The table lists the volume per atom and formation energy of 11 crystals that contain germanium, calculated with PBEsol in the unnamed plane-wave code. Unlike the other columns, the mean atomic mass is fixed by the formula.

| crystal | structure | volume per atom (Å³) | mean atomic mass (u) | formation energy (eV/atom) |
|---|---|---|---|---|
| ZnCuGe2O6 | R3 | 9.842 | 37.0 | -1.408 |
| Sr2ZrGeO6 | Fm-3m | 12.360 | 43.5 | -2.887 |
| Zn3SiGe2P6 | C2 | 19.328 | 46.3 | -0.218 |
| SrGeCO | P3m1 | 18.648 | 47.1 | 0.136 |
| Ge9C | R3m | 20.655 | 66.6 | 0.277 |
| Co3Mo3Si2Ge2 | Pm | 13.729 | 66.6 | -0.223 |
| Nb2GeC | P6_3/mmc | 14.062 | 67.6 | -0.635 |
| RuGe | C2/m | 15.034 | 86.8 | -0.124 |
| GeSnSe2 | P4/mmm | 24.031 | 87.3 | -0.306 |
| TaW2SiGe5 | Cm | 14.954 | 104.4 | -0.163 |
| GeSn4 | R-3m | 32.423 | 109.5 | 0.033 |

- Of all entries, Ge9C has the highest formation energy, at 0.277 eV/atom, while Sr2ZrGeO6 has the lowest, at -2.887 eV/atom.
- Broadly, volume per atom and formation energy rise together, so a larger volume per atom usually means a higher formation energy.
- The trend fails for GeSnSe2 against RuGe. With the larger volume per atom (24.031 Å³ against 15.034 Å³), GeSnSe2 has the lower formation energy (-0.306 eV/atom against -0.124 eV/atom).

These calculations do not show whether all of these crystals can be made. Some exist only on paper.